**Worked example on films with (0001) faces that contain nickel: density of states near the Fermi level and maximum atomic spin moment**

In the table, 8 films with (0001) faces that contain nickel appear with their density of states near the Fermi level and maximum atomic spin moment. Each value was calculated with PBE in FLEUR. The structures used here had first been relaxed with a different method, PBEsol.

| crystal | crystal structure | film | DOS within 0.2 eV of the Fermi level (states/eV per atom) | max. spin moment of an atom (μB) |
|---|---|---|---|---|
| Ni(0001) | hcp | 14.1 Å | 1.963 | 0.697 |
| NiPdPt(0001) | – | 13 Å, Pd at the surface | 1.488 | 0.959 |
| NiPtIr(0001) | – | 13 Å, Ir at the surface | 1.477 | 0.815 |
| NiPt2(0001) | – | 13 Å, Pt at the surface | 1.382 | 0.950 |
| NiPtRh(0001) | – | 13 Å, Rh at the surface | 1.301 | 0.976 |
| Fe3Ni2(0001) | R-3m | 8.1 Å | 1.244 | 3.001 |
| Co3Ni2(0001) | – | 10 Å, Ni at the surface | 1.180 | 1.728 |
| Mn3Ni3Sn2(0001) | – | 8 Å, Ni at the surface | 0.778 | 2.565 |

Of all entries, Ni(0001) had the highest density of states near the Fermi level (1.963 states/eV per atom) and Mn3Ni3Sn2(0001) the lowest density of states near the Fermi level (0.778 states/eV per atom). The table showed a tendency for the maximum atomic spin moment to be smaller in crystals whose density of states near the Fermi level was higher. This did not hold for NiPdPt(0001) and NiPtIr(0001). Although the density of states near the Fermi level was higher for NiPdPt(0001) (1.488 states/eV per atom) than for NiPtIr(0001) (1.477 states/eV per atom), the maximum atomic spin moment of NiPdPt(0001) (0.959 μB) was larger than that of NiPtIr(0001) (0.815 μB).